### Calculated minimum direct gap, ionisation energy and electron affinity for films that contain aluminium

We calculated the minimum direct gap, ionisation energy and electron affinity of 10 films that contain aluminium. The method was WC. The program was SIESTA 5.4.2. The results are collected in the table below. Keep in mind how the structures were prepared. They were relaxed earlier with r2SCAN.

```json
[
  {"crystal": "Al2GaSb3(11-20)", "crystal structure": "P3m1", "film": "8.7 Å", "minimum direct gap (eV)": 1.15, "ionisation energy (eV)": 4.67, "electron affinity (eV)": 3.9},
  {"crystal": "AlGa2As3(11-20)", "crystal structure": "P3m1", "film": "8.0 Å", "minimum direct gap (eV)": 1.49, "ionisation energy (eV)": 5.05, "electron affinity (eV)": 3.9},
  {"crystal": "AlIn2SbAs2(100)", "crystal structure": "Imm2", "film": "4.3 Å", "minimum direct gap (eV)": 1.43, "ionisation energy (eV)": 5.07, "electron affinity (eV)": 3.6},
  {"crystal": "Al3AsPN(11-20)", "crystal structure": "P3m1", "film": "5.5 Å", "minimum direct gap (eV)": 0.68, "ionisation energy (eV)": 5.10, "electron affinity (eV)": 4.5},
  {"crystal": "Al3GaIn2As3P3(010)", "crystal structure": "Cm", "film": "18.2 Å", "minimum direct gap (eV)": 1.33, "ionisation energy (eV)": 5.10, "electron affinity (eV)": 4.0},
  {"crystal": "AlGaInAs3(010)", "crystal structure": "Imm2", "film": "4.1 Å", "minimum direct gap (eV)": 1.53, "ionisation energy (eV)": 5.21, "electron affinity (eV)": 3.7},
  {"crystal": "GaAlN2(11-20)", "crystal structure": "P3m1", "film": "4.7 Å", "minimum direct gap (eV)": 1.60, "ionisation energy (eV)": 5.41, "electron affinity (eV)": 3.8},
  {"crystal": "YAlO3(11-20)", "crystal structure": "R-3c", "film": "10.6 Å", "minimum direct gap (eV)": 4.15, "ionisation energy (eV)": 6.47, "electron affinity (eV)": 2.3},
  {"crystal": "AlInO3(11-20)", "crystal structure": "R3c", "film": "10.3 Å", "minimum direct gap (eV)": 1.84, "ionisation energy (eV)": 6.59, "electron affinity (eV)": 4.7},
  {"crystal": "Al3GaO6(11-20)", "crystal structure": "R-3", "film": "9.8 Å", "minimum direct gap (eV)": 3.41, "ionisation energy (eV)": 7.78, "electron affinity (eV)": 4.4}
]
```

A pattern appears when we sort by ionisation energy. As the ionisation energy becomes higher, the minimum direct gap mostly becomes larger. Some crystals may break the pattern. The trend has exceptions, and Al3AsPN(11-20) and AlGa2As3(11-20) are one example. Al3AsPN(11-20) has a higher ionisation energy than AlGa2As3(11-20) (5.10 eV versus 5.05 eV). Still, the minimum direct gap of Al3AsPN(11-20) is smaller (0.68 eV versus 1.49 eV).